# Volume per atom, density and formation energy for a set of crystals that contain lead

We calculated the volume per atom, density and formation energy of 13 crystals that contain lead with PBE, using VASP 6.6.1, and collected the results in the table below.

```
crystal              volume per atom (Å³)  density (g/cm³)  formation energy (eV/atom)
GePbB2O6 (R-3)                      11.43            5.772                     -1.9526
SrTiRuPbO6 (P4mm)                   12.41            7.223                     -2.0617
Na2CoPbO4 (C2/m)                    12.55            6.223                     -1.1490
Nb3SnPb2O9 (P4/mmm)                 13.54            7.812                     -1.9884
Li4GaAu2Pb (R3m)                    17.06            8.502                     -0.4587
PbBIF4 (F-43m)                      17.85            5.593                     -2.1969
GePb6C5 (P31m)                      21.10            9.021                      1.3004
HfNiPb5 (P4/mmm)                    26.25           11.505                      0.2407
ZrHfPb2S6 (Pmm2)                    26.34            5.526                     -1.0214
Ca2Sn3Pb3 (P-4m2)                   28.99            7.575                     -0.3534
Sn2Pb2TeSe3 (Pmmm)                  30.29            6.965                     -0.4479
CdPbTe2 (C2/m)                      31.93            7.474                     -0.3379
HgPbTeS (R3m)                       35.95            6.552                     -0.1497
```

Of all the crystals listed, HgPbTeS has the largest volume per atom at 35.95 Å³, while GePbB2O6 has the smallest at 11.43 Å³. There is a tendency for a larger volume per atom to come with a higher formation energy, with some exceptions.

One exception is Sn2Pb2TeSe3 compared with GePb6C5: Sn2Pb2TeSe3 has the larger volume per atom of the two (30.29 Å³ against 21.10 Å³), yet its formation energy is lower (-0.4479 eV/atom against 1.3004 eV/atom). The same happens with PbBIF4 and GePbB2O6. The volume per atom of PbBIF4, at 17.85 Å³, is larger than the 11.43 Å³ of GePbB2O6, but the formation energy of PbBIF4 is lower, at -2.1969 eV/atom against -1.9526 eV/atom. Among the 3 crystals that contain tellurium, the mean volume per atom comes to 32.72 Å³. The other crystals reach a mean of 18.75 Å³. PBE usually gives volumes slightly larger than measured, and so densities slightly too low.